# Crystals that contain germanium: calculated minimum optical phonon frequency and mean nearest-neighbour distance

Calculations with MACE 0.3.16 at the MACE-MPA-0 level supply the minimum optical phonon frequency and mean nearest-neighbour distance of the 11 crystals that contain germanium assembled in the table.

| crystal | structure | min. optical phonon at Γ (cm⁻¹) | mean nearest-neighbour distance (Å) |
|---|---|---|---|
| Ge2BiSbTe5 | Cm | -74 | 2.872 |
| Li3Ge | Fm-3m | 222 | 2.697 |
| VGe2Sn | Pmm2 | -102 | 2.594 |
| ZrNiGe2 | P4/nmm | 94 | 2.584 |
| V4GeSn3 | Cm | -36 | 2.569 |
| HfNiGe | P4/nmm | 78 | 2.567 |
| Ti8Si5Ge3 | Cm | -107 | 2.535 |
| SiGe5 | P-62m | 77 | 2.434 |
| CoPd3Si2Ge2 | Pm | 83 | 2.405 |
| La3GeN3O2 | Fmm2 | -70 | 2.155 |
| Ge2SnN4 | Pm | 72 | 1.891 |

Of the crystals in the table, Li3Ge has the highest minimum optical phonon frequency, at 222 cm⁻¹, while Ti8Si5Ge3 has the lowest, at -107 cm⁻¹. Across the table, the mean nearest-neighbour distance and the minimum optical phonon frequency appear largely unrelated. In the table of phonon frequencies, negative values denote imaginary frequencies, and their presence indicates that the structure is not stable in this form. It should be kept in mind that such calculations cannot establish whether every one of these crystals can actually be made, and some are known only on paper.